The following table contains work function and density of states near the Fermi level for 11 films with (11-20) faces. The values were calculated with VASP at the PBEsol level. The geometries used here had been relaxed with PBE.

| crystal | crystal structure | film | work function (eV) | DOS within 0.2 eV of the Fermi level (states/eV per atom) |
|---|---|---|---|---|
| Ni2Au5Pd3(11-20) | – | 7 Å, Ni at the surface | 5.1 | 0.94 |
| NiPd(11-20) | R-3m | 4.0 Å | 4.8 | 1.90 |
| TaWMo(11-20) | P3m1 | 9.1 Å | 4.7 | 0.73 |
| Ni2AsI(11-20) | P-6m2 | 3.7 Å | 4.7 | 1.04 |
| MoN(11-20) | WC type | 7.2 Å | 4.4 | 0.67 |
| CaAlSi(11-20) | P-6m2 | 6.3 Å | 4.0 | 0.53 |
| NbN(11-20) | NiAs type | 9.0 Å | 4.0 | 0.42 |
| Be(11-20) | hcp | 13.6 Å | 4.0 | 0.08 |
| LuSi2(11-20) | P6/mmm | 10.2 Å | 3.9 | 0.34 |
| HfMoN2(11-20) | P-6m2 | 9.1 Å | 3.0 | 0.56 |
| ZrMoN2(11-20) | P-6m2 | 7.3 Å | 2.9 | 0.44 |

The density of states near the Fermi level is mostly higher where the work function is larger. An exception is formed by NbN(11-20) and HfMoN2(11-20): the work function of NbN(11-20) (4.0 eV) is larger than that of HfMoN2(11-20) (3.0 eV), yet its density of states near the Fermi level (0.42 states/eV per atom) is lower than that of HfMoN2(11-20) (0.56 states/eV per atom). Be(11-20) and ZrMoN2(11-20) also depart from the tendency. Although a larger work function is found for Be(11-20) (4.0 eV against 2.9 eV), its density of states near the Fermi level is lower, with 0.08 states/eV per atom against 0.44 states/eV per atom for ZrMoN2(11-20). Averaged over the 3 crystals that contain nickel, the work function is 4.9 eV. For the other crystals the average is 3.9 eV. The work function ranges from 2.9 eV for ZrMoN2(11-20) to 5.1 eV for Ni2Au5Pd3(11-20).